Calculated with PBE in VASP 6.6.1, the volume per atom and density of 15 crystals of three elements are set out below. The mean atomic mass is not a calculated result but follows from the formula.

| crystal | volume per atom (Å³) | density (g/cm³) | mean atomic mass (u) |
|---|---|---|---|
| Mg2SiO4 (I4/mmm) | 9.367 | 3.56 | 20 |
| Ca2SnO4 (Pbam) | 13.488 | 4.62 | 38 |
| SiSnC2 (P6_3mc) | 13.351 | 5.31 | 43 |
| GaIn2Sb3 (Cc) | 34.198 | 5.38 | 111 |
| Ag3AsSe4 (I-42m) | 26.912 | 5.51 | 89 |
| Ag2IBr (P4/mmm) | 27.104 | 6.47 | 106 |
| La2NiO4 (Cmce) | 13.720 | 6.92 | 57 |
| HfSnSe4 (Pc) | 24.320 | 6.98 | 102 |
| Cd5PbTe6 (C2/m) | 29.878 | 7.11 | 128 |
| TiNbFe4 (F-43m) | 12.923 | 7.80 | 61 |
| NbAlMo2 (Heusler) | 16.081 | 8.05 | 78 |
| TaNb3N4 (P-6m2) | 10.726 | 9.98 | 64 |
| Hg2Os2O7 (Fd-3m) | 12.789 | 10.55 | 81 |
| Co3Pt2Mo5 (P4/mmm) | 13.930 | 12.48 | 105 |
| Ta6Si2B (P-62m) | 15.578 | 13.65 | 128 |

At 34.198 Å³, the volume per atom of GaIn2Sb3 is the largest in the table. The volume per atom of Mg2SiO4, at 9.367 Å³, is the smallest. There is a general tendency for a higher mean atomic mass to be accompanied by a larger volume per atom. The tendency does not hold for TaNb3N4 and Ca2SnO4. Here the crystal with the higher mean atomic mass, TaNb3N4 (64 u against 38 u), has the smaller volume per atom (10.726 Å³ against 13.488 Å³). Another exception is found for Hg2Os2O7 and La2NiO4. Of the two, Hg2Os2O7 has the higher mean atomic mass, at 81 u against 57 u, but its volume per atom (12.789 Å³) is smaller than that of La2NiO4 (13.720 Å³). The mean volume per atom is 12.341 Å³ for the 4 crystals that contain oxygen and 20.455 Å³ for the remainder. Ag2IBr and Co3Pt2Mo5 have nearly the same mean atomic mass (106 u and 105 u) but clearly different volumes per atom (27.104 Å³ and 13.930 Å³). With PBE, calculated volumes are generally slightly above the measured values, so the densities come out slightly low.